### Table of gap between filled and empty levels and distance to the site's neighbours, lead-doped crystals

Here are gap between filled and empty levels and distance to the site's neighbours of 10 lead-doped crystals. Every number comes from an r2SCAN calculation in the unnamed plane-wave code.

```
crystal     crystal structure                      defect  gap between filled and empty levels (eV)  mean distance to neighbours (Å)
Ga4InCu3O8               Pmm2  Pb-doped, cell of 32 atoms                                       0.0                             2.20
AlGa4InP6                  R3  Pb-doped, cell of 24 atoms                                       0.0                             2.67
ZnSe                 wurtzite  Pb-doped, cell of 36 atoms                                       1.3                             2.86
GeSn4Te5                   I4  Pb-doped, cell of 40 atoms                                       0.6                             3.19
PtN2                     Pa-3  Pb-doped, cell of 48 atoms                                       1.3                             2.22
Ba3MoO6                  C2/m  Pb-doped, cell of 40 atoms                                       1.7                             2.51
Si                    diamond  Pb-doped, cell of 54 atoms                                       0.7                             2.56
MgO                 rock salt  Pb-doped, cell of 54 atoms                                       3.4                             2.34
AlGa2In3N6                 Cm  Pb-doped, cell of 36 atoms                                       0.0                             2.20
Ti3Ga                P6_3/mmc  Pb-doped, cell of 24 atoms                                       0.0                             2.91
```

There is no discernible trend of gap between filled and empty levels with distance to the site's neighbours among these entries. Mean gap between filled and empty levels: 0.0 eV for the 4 crystals that contain gallium, 1.5 eV for the remaining ones.